### Point defects in crystals that contain nickel: maximum shift of a host atom, outward shift of the neighbours and defect formation energy

For 12 point defects in crystals that contain nickel, the table reports the maximum shift of a host atom, outward shift of the neighbours and defect formation energy, computed at the MACE-MPA-0 level in MACE 0.3.16.

```
crystal   crystal structure                                                              defect  max. shift of a host atom (Å)  mean outward shift of neighbours (Å)  defect formation energy (eV)
CoNiPt                 P3m1                                 Co-on-Ni antisite, cell of 27 atoms                            0.0                                -0.011                           0.0
FeNiB2               Pmn2_1            B vacancy (next to 2 B, 3 Fe and 4 Ni), cell of 31 atoms                            0.1                                -0.013                           0.5
ZrNi3              P6_3/mmc                                        Zr vacancy, cell of 23 atoms                            0.1                                -0.068                           2.6
Co3NiSi8               Cmmm         Co-on-Si antisite (next to 2 Co and 2 Ni), cell of 24 atoms                            0.1                                 0.053                           0.8
CoNi2Si6             I4/mmm                                        Co vacancy, cell of 35 atoms                            0.1                                -0.083                           2.9
MgNiH2               P4/mmm  H vacancy, +1% biaxial strain in the (001) plane, cell of 31 atoms                            0.1                                -0.021                           0.2
NiMoSi         half-Heusler                                 Mo-on-Si antisite, cell of 24 atoms                            0.1                                 0.131                           2.0
NiSbS                 P2_13                                  S-on-Sb antisite, cell of 24 atoms                            0.2                                -0.190                           0.8
Al3Ni                  Cmmm               Al vacancy (next to 10 Al and 2 Ni), cell of 31 atoms                            0.2                                -0.057                           0.0
La2InNi2             P4/mbm                                 Ni-on-In antisite, cell of 30 atoms                            0.2                                -0.063                           1.2
CoNi3Si8               Pmmm   Co-on-Si antisite (next to 2 Co, 2 Ni and 6 Si), cell of 24 atoms                            0.3                                -0.033                           0.0
LuNiP          half-Heusler                                        Lu vacancy, cell of 23 atoms                            1.0                                -0.972                           0.5
```

The values of the defect formation energy and of the outward shift of the neighbours appear unrelated across these crystals.

Defect energies are given for neutral defects, with atoms exchanged with the pure elements.